For 13 crystals of three elements, the table gives the transverse speed of sound, Poisson's ratio and longitudinal speed of sound as calculated in UPET at the PET-OMAD-S+D3(BJ) level. Unlike the other columns, the mean atomic mass is fixed by the formula alone.

```
crystal,structure,mean atomic mass (u),transverse speed of sound (km/s),Poisson's ratio,longitudinal speed of sound (km/s)
AlIn3Sb4,Pmm2,107.3,1.967,0.308,3.74
K2BaS2,P-3m1,55.9,2.060,0.317,3.98
GaInAs2,Pmn2_1,83.6,2.271,0.299,4.24
GaInAs2,Pmm2,83.6,2.293,0.295,4.26
Si2GeS6,C2,35.7,2.343,0.312,4.49
Ga2AsP,P3m1,61.3,2.880,0.277,5.18
TiSnO4,Cmmm,38.4,3.114,0.379,7.06
Ru4Si3Ge,R3,70.1,3.267,0.301,6.13
GaAlP2,R3m,39.7,3.625,0.282,6.58
Al4GaP5,Cm,33.3,3.926,0.289,7.20
W2MoSi6,C222,70.2,4.061,0.231,6.86
SiGe5N8,I-4,35.9,4.304,0.286,7.86
Si7PbC8,Pm,31.2,5.412,0.220,9.03
```

There is a tendency for the Poisson's ratio to be lower when the transverse speed of sound is higher. TiSnO4 and GaInAs2 (Pmn2_1) run counter to this tendency. The transverse speed of sound of TiSnO4 (3.114 km/s) exceeds that of GaInAs2 (Pmn2_1) (2.271 km/s), whereas the Poisson's ratio of TiSnO4 (0.379) is higher than that of GaInAs2 (Pmn2_1) (0.299). Likewise, the Poisson's ratio of Al4GaP5 is higher than that of Ga2AsP (0.289 against 0.277), even though Al4GaP5 has the higher transverse speed of sound, 3.926 km/s against 2.880 km/s. The Poisson's ratio ranges from 0.220 for Si7PbC8 to 0.379 for TiSnO4. For the 5 entries that contain silicon, the mean Poisson's ratio comes to 0.270. The other entries average 0.306.